Crystals that contain cadmium: calculated density, band gap and mean nearest-neighbour distance

Here are the density, band gap and mean nearest-neighbour distance I calculated for 12 crystals that contain cadmium, using r2SCAN+D4 as implemented in VASP.

<table>
<tr><th>crystal</th><th>density (g/cm³)</th><th>band gap (eV)</th><th>mean nearest-neighbour distance (Å)</th></tr>
<tr><td>Mg3Cd3Te5Se (Cm)</td><td>4.734</td><td>2.0</td><td>2.71</td></tr>
<tr><td>CdS (wurtzite)</td><td>4.763</td><td>1.6</td><td>2.54</td></tr>
<tr><td>CdS (zinc blende)</td><td>4.765</td><td>1.6</td><td>2.54</td></tr>
<tr><td>MgCd2Te3 (P3m1)</td><td>5.092</td><td>1.6</td><td>2.81</td></tr>
<tr><td>CdHgI2Br2 (Pmm2)</td><td>5.396</td><td>1.9</td><td>2.71</td></tr>
<tr><td>ZnCdTe2 (P3m1)</td><td>5.705</td><td>1.3</td><td>2.69</td></tr>
<tr><td>CdAs2 (I4_122)</td><td>5.806</td><td>0.6</td><td>2.53</td></tr>
<tr><td>MgCdHg2Te3S (Pm)</td><td>6.197</td><td>0.4</td><td>2.66</td></tr>
<tr><td>Cd2HgSe3 (P3m1)</td><td>6.353</td><td>0.3</td><td>2.65</td></tr>
<tr><td>CdSe (rock salt)</td><td>6.985</td><td>0.0</td><td>2.83</td></tr>
<tr><td>CdHg4Te5 (I-4m2)</td><td>7.351</td><td>0.0</td><td>2.83</td></tr>
<tr><td>ZnCdO2 (P4/mmm)</td><td>7.517</td><td>0.0</td><td>2.26</td></tr>
</table>

The density and the band gap broadly run against each other here, so that a higher density usually comes with a smaller band gap. Not every pair fits, though. CdHgI2Br2 has a density of 5.396 g/cm³ and CdS (wurtzite) one of 4.763 g/cm³, so CdHgI2Br2 is the one with the higher density, and still its band gap of 1.9 eV is larger than the 1.6 eV of CdS (wurtzite). Of all the crystals in the table, ZnCdO2 has the highest density, at 7.517 g/cm³, while Mg3Cd3Te5Se has the lowest, at 4.734 g/cm³.

Calculations like these leave open whether all of the crystals can be made, and some have so far only been described on paper.